Results for crystals with the rutile structure that contain oxygen: band gaps

For 6 crystals with the rutile structure that contain oxygen, the band gaps were calculated with r2SCAN+rVV10 using VASP 6.6.1, and the results are collected in the table below. The geometries used here were obtained from an earlier relaxation with PBE. The mean atomic mass column is taken from the formula rather than from the calculations.

| crystal | band gap (eV) | mean atomic mass (u) |
|---|---|---|
| ZrO2 | 4.034 | 41 |
| TiO2 | 2.142 | 27 |
| RuO2 | 0.000 | 44 |
| GeO2 | 1.828 | 35 |
| SiO2 | 5.935 | 20 |
| SnO2 | 1.323 | 50 |

The largest band gap in the table belongs to SiO2, at 5.935 eV, and the smallest to RuO2, at 0.000 eV. On the whole, the band gap tends to fall as the mean atomic mass rises.

ZrO2 and TiO2 go against this tendency. ZrO2 has the higher mean atomic mass (41 u against 27 u), yet its band gap is larger (4.034 eV against 2.142 eV). In the series SiO2 5.935 eV, GeO2 1.828 eV, SnO2 1.323 eV, where only one element changes down a group, the band gap falls at every step.